## Results for sulfur-doped crystals: maximum gap near the Fermi level and substitution energy

For 6 sulfur-doped crystals, the table gives the maximum gap near the Fermi level and substitution energy. These are calculated values, obtained with r2SCAN+D3(BJ) in GPAW 26.7.0.

\begin{tabular}{lrrrr}
\hline
crystal & crystal structure & defect & max. gap near the Fermi level (eV) & substitution energy (eV) \\
\hline
AlSe & P-6m2 & S-doped, cell of 32 atoms & 1.544 & -0.452 \\
BiSeI & Pnma & S-doped, cell of 24 atoms & 1.323 & 1.909 \\
SnSe2 & CdI2 type & S-doped, cell of 27 atoms & 0.976 & -0.205 \\
BiSb3Te3Se3 & R3m & S-doped, cell of 30 atoms & 0.428 & -0.172 \\
GaIn3TeSe3 & P3m1 & S-doped, cell of 32 atoms & 0.630 & -0.921 \\
HfSe2 & CdI2 type & S-doped, cell of 27 atoms & 0.820 & -0.496 \\
\hline
\end{tabular}

The substitution energy and the maximum gap near the Fermi level do not show any clear connection across these crystals. Of all the crystals listed, S-doped AlSe has the largest maximum gap near the Fermi level (1.544 eV) and S-doped BiSb3Te3Se3 the smallest (0.428 eV).

These are neutral defects, and the energies assume that atoms are exchanged with the pure elements.